**Band gap, ionisation energy and electron affinity computed for a set of sheets that contain tin**

We calculated the band gap, ionisation energy and electron affinity of 10 sheets that contain tin with r2SCAN+rVV10. The runs were done in VASP 6.6.1. The table below collects the results. Before computing these properties, we relaxed each structure with r2SCAN+D3(BJ).

| crystal | form | band gap (eV) | ionisation energy (eV) | electron affinity (eV) |
|---|---|---|---|---|
| SnO | 4 layers | 0.4 | 4.334 | 4.0 |
| BaSnF4 | single layer | 4.5 | 5.935 | 1.4 |
| GeSnSe4 | single layer | 0.5 | 6.093 | 5.6 |
| Pt2SnS6 | single layer | 1.7 | 6.431 | 4.7 |
| HfSnSe2S2 | single layer | 0.3 | 6.478 | 6.2 |
| PtSn2S6 | single layer | 1.7 | 6.632 | 4.9 |
| ZrSnS4 | 2 layers | 0.6 | 6.921 | 6.4 |
| HfSnS4 | 2 layers | 0.6 | 6.923 | 6.3 |
| ZrSn3S8 | 2 layers | 1.1 | 6.969 | 5.9 |
| SnF4 | 3 layers | 4.4 | 11.325 | 6.9 |

The ionisation energy reaches its maximum of 11.325 eV for SnF4. Its minimum, 4.334 eV, belongs to SnO. We observe a positive trend between the ionisation energy and the electron affinity. Exceptions may occur. An exception appears for ZrSn3S8 and ZrSnS4. Their ionisation energies are 6.969 eV and 6.921 eV, so the ionisation energy of ZrSn3S8 is higher. Their electron affinities are 5.9 eV and 6.4 eV, so the electron affinity of ZrSn3S8 is smaller.